Density of states near the Fermi level, density, formation energy and volume per atom calculated for crystals that contain titanium

VASP calculations at the PBE level were carried out for 10 crystals that contain titanium, and the resulting density of states near the Fermi level, density, formation energy and volume per atom are tabulated below.

| crystal | structure | DOS within 0.2 eV of the Fermi level (states/eV per atom) | density (g/cm³) | formation energy (eV/atom) | volume per atom (Å³) |
|---|---|---|---|---|---|
| ScTi3N4 | Pm-3m | 0.390 | 5.1 | -1.7573 | 10.014 |
| Li2TiCoAs2 | P-4m2 | 0.420 | 4.7 | -0.6638 | 16.053 |
| Ti4AlInP2 | P-6m2 | 0.452 | 4.7 | -0.7168 | 17.605 |
| TiTaAl2 | P2/m | 0.899 | 6.9 | -0.1352 | 17.011 |
| Ti3Sb | Pm-3n | 1.707 | 6.2 | -0.3757 | 17.775 |
| Hf2TiCN2 | Imm2 | 0.325 | 10.9 | -1.5174 | 11.333 |
| TiVCN | R3m | 0.432 | 5.5 | -1.0590 | 9.350 |
| TiNi3Ru3W | Pmm2 | 0.964 | 11.2 | -0.1920 | 13.151 |
| TiTaCN | R3m | 0.342 | 10.1 | -1.1138 | 10.518 |
| HfTiSi2 | Pmmm | 0.513 | 7.3 | -0.4686 | 16.143 |

- The density of states near the Fermi level is mostly higher where the formation energy is higher.
- An exception is formed by TiTaAl2 and Ti3Sb: the formation energy of TiTaAl2 (-0.1352 eV/atom) is higher than that of Ti3Sb (-0.3757 eV/atom), yet its density of states near the Fermi level (0.899 states/eV per atom) is lower than that of Ti3Sb (1.707 states/eV per atom).
- The 4 crystals that contain nitrogen have a mean density of states near the Fermi level of 0.372 states/eV per atom, the others one of 0.826 states/eV per atom.